### Effective electron masses of crystals that contain oxygen: calculated values

Using VASP 6.6.1 with r2SCAN, I calculated the effective electron masses of 12 crystals that contain oxygen, and these are the values. Before these calculations, the structures were relaxed with PBEsol. The mean atomic mass is taken from the formula and is not an output of the calculations.

| crystal | structure | mean atomic mass (u) | electron mass (mₑ) |
|---|---|---|---|
| SiO2 | I4/mmm | 20.0 | 0.609 |
| WSnO5 | Pmn2_1 | 54.6 | 0.661 |
| Zn3AlInO6 | R3m | 39.4 | 0.226 |
| Si2GeO6 | C2 | 25.0 | 0.520 |
| LaY3O6 | R3 | 50.2 | 0.608 |
| Y3ScO6 | R3 | 40.8 | 0.752 |
| LiNbSO2 | Cc | 32.8 | 0.655 |
| NaLiO2 | Cmcm | 15.5 | 1.069 |
| In2O3 | R-3c | 55.5 | 0.190 |
| SiGe3O8 | C2/m | 31.2 | 0.299 |
| Sr2InPO6 | Fm-3m | 41.7 | 0.281 |
| Ta3AgO8 | Pmmn | 64.9 | 1.114 |

Knowing the effective electron mass of a crystal here says little about its mean atomic mass. Split by whether they contain indium, the crystals give mean effective electron masses of 0.232 mₑ (the 3 that do) and 0.699 mₑ (the rest). With an effective electron mass of 0.661 mₑ for WSnO5 and 0.655 mₑ for LiNbSO2, the two are close, yet the mean atomic mass differs clearly: 54.6 u against 32.8 u. At the top of the range in effective electron mass is Ta3AgO8 with 1.114 mₑ, at the bottom In2O3 with 0.190 mₑ.